Computed mean nearest-neighbour distance, elastic constant C12 and shear modulus for crystals that contain nitrogen

Here we look at 7 crystals that contain nitrogen. For each one, the mean nearest-neighbour distance, elastic constant C12 and shear modulus were computed with PET-MAD-S 1.6, using UPET 0.3.1, and the results are collected in the table.

```
crystal    structure  mean nearest-neighbour distance (Å)  C12 (GPa)  shear modulus (GPa)
In5Sb3PN         R3m                                2.550       44.8                   13
HgGeN2          P3m1                                1.940       82.0                   53
HfTiN2        P4/mmm                                2.204      205.4                  140
B5P2N3           R3m                                1.648      122.8                  188
HfNbN2        P4/mmm                                2.238      252.5                   86
Y3Sc2InN6       P3m1                                2.351       89.2                  114
CaBe2N2        P-3m1                                1.870       54.9                  143
```

Start by finding the ends of the range. B5P2N3 has the highest shear modulus in the table, 188 GPa, and In5Sb3PN has the lowest shear modulus, 13 GPa. As a rough rule, crystals with a larger mean nearest-neighbour distance tend to have a lower shear modulus. Not every pair follows this rule. Y3Sc2InN6 has a larger mean nearest-neighbour distance than HgGeN2 (2.351 Å against 1.940 Å), yet its shear modulus is higher: 114 GPa against 53 GPa.